# Outward shift of the neighbours, defect formation energy and maximum shift of a host atom in a set of point defects in crystals that contain iron

Using UPET 0.3.1 with PET-OMat-S, we calculated the outward shift of the neighbours, defect formation energy and maximum shift of a host atom for 14 point defects in crystals that contain iron. The table shows what came out.

\begin{tabular}{lrrrrr}
\hline
crystal & crystal structure & defect & mean outward shift of neighbours (Å) & defect formation energy (eV) & max. shift of a host atom (Å) \\
\hline
FeCoB2 & Pmn2\_1 & Co-on-Fe antisite, cell of 32 atoms & -0.01 & -0.008 & 0.0 \\
BaAl9Fe2 & P6/mmm & Fe vacancy, cell of 23 atoms & 0.00 & 1.431 & 0.1 \\
FeNi3 & Cu3Au type & Ni vacancy, cell of 31 atoms & -0.03 & 1.764 & 0.1 \\
Fe4CoNi2Pd & Amm2 & Pd vacancy, cell of 31 atoms & -0.09 & 1.578 & 0.2 \\
Fe3Ni & Fm-3m & Fe vacancy (next to 4 Fe and 4 Ni), cell of 31 atoms & -0.03 & 1.495 & 0.0 \\
LiFeP & P4/nmm & Fe-on-Li antisite, cell of 24 atoms & -0.02 & 1.415 & 0.1 \\
Y2Al4FeGe2 & I4/mmm & Ge-on-Al antisite, cell of 36 atoms & 0.00 & 0.288 & 0.1 \\
FeNiB2 & Amm2 & B vacancy (site 2 of 2), cell of 23 atoms & -0.03 & 0.779 & 0.1 \\
FeNiSb2S2 & Pm & Fe vacancy, cell of 23 atoms & 0.03 & 0.901 & 0.2 \\
FeCo2Ni4Pt & P-4m2 & Pt-on-Fe antisite, cell of 32 atoms & 0.04 & -0.020 & 0.1 \\
Fe2CoNi4Pd & Pmmm & Ni-on-Fe antisite, cell of 32 atoms & 0.00 & 0.381 & 0.0 \\
FePd3 & Cu3Au type & Pd vacancy, cell of 31 atoms & -0.05 & 1.575 & 0.1 \\
MnFe3 & P4/mmm & Fe-on-Mn antisite, cell of 32 atoms & 0.00 & 0.051 & 0.0 \\
VFeCoSi & F-43m & Co-on-Fe antisite, cell of 32 atoms & 0.02 & 0.078 & 0.0 \\
\hline
\end{tabular}

As a rule of thumb for this table, the outward shift of the neighbours is smaller in crystals whose defect formation energy is higher. Not every pair fits. The Fe vacancy in FeNiSb2S2 has a defect formation energy of 0.901 eV and the Co-on-Fe antisite in FeCoB2 one of -0.008 eV, so the defect formation energy of the Fe vacancy in FeNiSb2S2 is higher, but the outward shift of the neighbours of the Fe vacancy in FeNiSb2S2 is larger: 0.03 Å, compared with -0.01 Å for the Co-on-Fe antisite in FeCoB2. Taking only the 5 crystals that contain cobalt, we get a mean defect formation energy of 0.402 eV. The other crystals give 1.078 eV.

The defect energies are for neutral defects, with atoms exchanged with the pure elements.